# Calculated density of states near the Fermi level and defect formation energy of point defects in crystals that contain tin

For 16 point defects in crystals that contain tin, the density of states near the Fermi level and defect formation energy were calculated with PBE+D3(BJ) using VASP, and the results are collected below.

```
crystal    crystal structure                                                                                           defect  DOS within 0.4 eV of the Fermi level (states/eV per atom)  defect formation energy (eV)
TiSn2Se6                 R-3                                                                     Sn vacancy, cell of 35 atoms                                                       0.56                         3.321
Hf3SnSe8               P-3m1                                                                     Hf vacancy, cell of 35 atoms                                                       0.43                         7.042
HfNb2SnS8               P3m1                                                        S vacancy (site 2 of 8), cell of 47 atoms                                                       0.42                         4.037
ZrSnTe2S2               P3m1                                               Sn-on-Te antisite (next to 3 Sn), cell of 24 atoms                                                       0.34                         0.030
NbSnSe2S2               P3m1                                                               S-on-Sn antisite, cell of 24 atoms                                                       0.34                         1.982
ReMoSn2S8               P3m1                                                        S vacancy (site 7 of 8), cell of 35 atoms                                                       0.33                         1.160
TaSnSe2S2                 Pm                                       S-on-Se antisite (next to 2 Sn and 1 Ta), cell of 24 atoms                                                       0.32                        -0.364
TaSnS4                  P2/m                                                                Cu interstitial, cell of 25 atoms                                                       0.32                        -0.116
Sn2TeSeS2               P3m1  Sn vacancy (next to 3 Se and 3 Te), −0.75% biaxial strain in the (0001) plane, cell of 23 atoms                                                       0.25                         1.817
TiSnSeS3                  Pm                                                              Sn-on-Se antisite, cell of 24 atoms                                                       0.23                        -0.062
Pt2SnSe6                 R-3                                                              Se-on-Sn antisite, cell of 36 atoms                                                       0.22                         1.713
NbSnS4                  P3m1                                                                     Nb vacancy, cell of 23 atoms                                                       0.20                         4.711
CuSn3O4                 Pmm2                                              O vacancy (next to 2 Cu and 2 Sn), cell of 31 atoms                                                       0.17                         2.220
PtSnSe3S                P3m1                                                Pt-on-Se antisite (site 3 of 3), cell of 24 atoms                                                       0.17                         0.921
Mo3SnS8                P-6m2                                                 S-on-Mo antisite (site 2 of 2), cell of 36 atoms                                                       0.15                         5.170
SnO                   P4/nmm                       H interstitial, −0.75% biaxial strain in the (001) plane, cell of 33 atoms                                                       0.07                         1.239
```

The H interstitial in SnO sits at the bottom of the density of states near the Fermi level range with 0.07 states/eV per atom, and the Sn vacancy in TiSn2Se6 at the top with 0.56 states/eV per atom. Compared across the table, density of states near the Fermi level and defect formation energy follow no evident pattern. All defects are treated as neutral. Their energies are given for exchange of atoms with the pure elements.